Values of maximum atomic spin moments for a set of crystals of space group Imma

We calculated the maximum atomic spin moments of 9 crystals of space group Imma. The method was PBEsol. The program was FLEUR. The results are collected in the table below. The mean atomic mass is not a calculated result. It follows directly from the formula.

| crystal | max. spin moment of an atom (μB) | mean atomic mass (u) |
|---|---|---|
| CeFeRu | 1.85 | 99.0 |
| CoCu | 1.69 | 61.2 |
| CoNi | 1.68 | 58.8 |
| ZnNi2O4 | 1.00 | 35.3 |
| AlCoCu | 0.96 | 49.8 |
| NiPd | 0.86 | 82.6 |
| CeCoRu | 0.81 | 100.0 |
| NbCoAg | 0.79 | 86.6 |
| NbCoCu | 0.00 | 71.8 |

Start with the extremes. CeFeRu has the largest maximum atomic spin moment in the table, at 1.85 μB. NbCoCu has the smallest, at 0.00 μB. Now compare maximum atomic spin moment and mean atomic mass. In this table there is no clear relation between them.